**Data set: crystals with the rock-salt structure and their density and lattice parameter a**

This exercise uses calculated data for 8 crystals with the rock-salt structure. The table gives density and lattice parameter a, obtained with PBE in VASP 6.6.1. The calculations do not produce the mean atomic mass. That value is fixed by the composition of each crystal.

```json
[
  {"crystal": "AuW", "density (g/cm³)": 16.41, "a (Å)": 5.362, "mean atomic mass (u)": 190},
  {"crystal": "NbI", "density (g/cm³)": 7.65, "a (Å)": 5.759, "mean atomic mass (u)": 110},
  {"crystal": "CeC", "density (g/cm³)": 7.18, "a (Å)": 5.202, "mean atomic mass (u)": 76},
  {"crystal": "ZnO", "density (g/cm³)": 6.62, "a (Å)": 4.338, "mean atomic mass (u)": 41},
  {"crystal": "ZnSe", "density (g/cm³)": 6.18, "a (Å)": 5.373, "mean atomic mass (u)": 72},
  {"crystal": "ZnS", "density (g/cm³)": 4.86, "a (Å)": 5.106, "mean atomic mass (u)": 49},
  {"crystal": "BaCu", "density (g/cm³)": 4.55, "a (Å)": 6.643, "mean atomic mass (u)": 100},
  {"crystal": "CaF", "density (g/cm³)": 2.62, "a (Å)": 5.312, "mean atomic mass (u)": 30}
]
```

- Next we compare the density with the mean atomic mass. Crystals with a higher density mostly have a higher mean atomic mass as well.
- An exception to the trend: ZnO has a higher density than BaCu (6.62 g/cm³ against 4.55 g/cm³), but a lower mean atomic mass (41 u against 100 u).
- Why is BaCu less dense than ZnO? It is not because its atoms are lighter, since they are heavier. Its atoms simply occupy more space: 36.6 Å³ for BaCu against 10.2 Å³ for ZnO. That difference in volume accounts for the lower density.
- In the series ZnO 6.62 g/cm³, ZnS 4.86 g/cm³, ZnSe 6.18 g/cm³, one element steps down its group in the periodic table. The density changes direction along the way.
- Of all the crystals, AuW has the highest density, with 16.41 g/cm³. At the other end stands CaF, with 2.62 g/cm³.